Computed net spin moment per atom and formation energy of crystals that contain iron

The table below holds calculated values of net spin moment per atom and formation energy for 9 crystals that contain iron. All of them come from PBEsol runs in VASP 6.6.1.

```
crystal               net moment per atom (μB)  formation energy (eV/atom)
Fe12CoNiPt2 (I4/mmm)                       2.2                       −0.01
Fe4P (Pm-3m)                               1.9                        0.46
ThFe3 (R-3m)                               1.4                       −0.06
Mn2Fe2Ni11Pd (Amm2)                        1.2                       −0.08
MnAlFePt (F-43m)                           1.0                       −0.42
FeAu3 (Cu3Au type)                         0.8                        0.21
Fe4Se3S3 (R32)                             0.2                       −0.44
La2AlFeO6 (Fm-3m)                          0.1                       −2.89
TiVFeO5 (Amm2)                             0.0                       −2.32
```

- The table shows a tendency for the net spin moment per atom to increase with the formation energy.
- FeAu3 and ThFe3 go against this tendency: FeAu3 has the higher formation energy (0.21 eV/atom against −0.06 eV/atom), yet its net spin moment per atom is smaller (0.8 μB against 1.4 μB).
- Fe12CoNiPt2 has the largest net spin moment per atom in the table, 2.2 μB, and TiVFeO5 the smallest, 0.0 μB.